Minimum optical phonon frequency and mean nearest-neighbour distance of crystals of space group Cm

This table lists the minimum optical phonon frequency and mean nearest-neighbour distance of 10 crystals of space group Cm, calculated with SevenNet-l3i5 in SevenNet.

\begin{tabular}{lrr}
\hline
crystal & min. optical phonon at Γ (cm⁻¹) & mean nearest-neighbour distance (Å) \\
\hline
Al2GaInO6 & 102 & 1.86 \\
MgCuO2 & 68 & 1.97 \\
Cr3WMo2N6 & 66 & 2.06 \\
La3LuO6 & 65 & 2.29 \\
AlGa4Sb2As3 & 55 & 2.53 \\
Zn2Cd2SeS3 & 44 & 2.43 \\
Si7Ge3Pb2 & 35 & 2.49 \\
Cd2HgO3 & 31 & 2.23 \\
Al2SiGeO7 & -41 & 1.71 \\
Si5C7 & -130 & 1.71 \\
\hline
\end{tabular}

In this table, the minimum optical phonon frequency and the mean nearest-neighbour distance show no clear relation. A negative value in the phonon frequency column represents an imaginary frequency. Its presence shows that the structure is not stable in this form.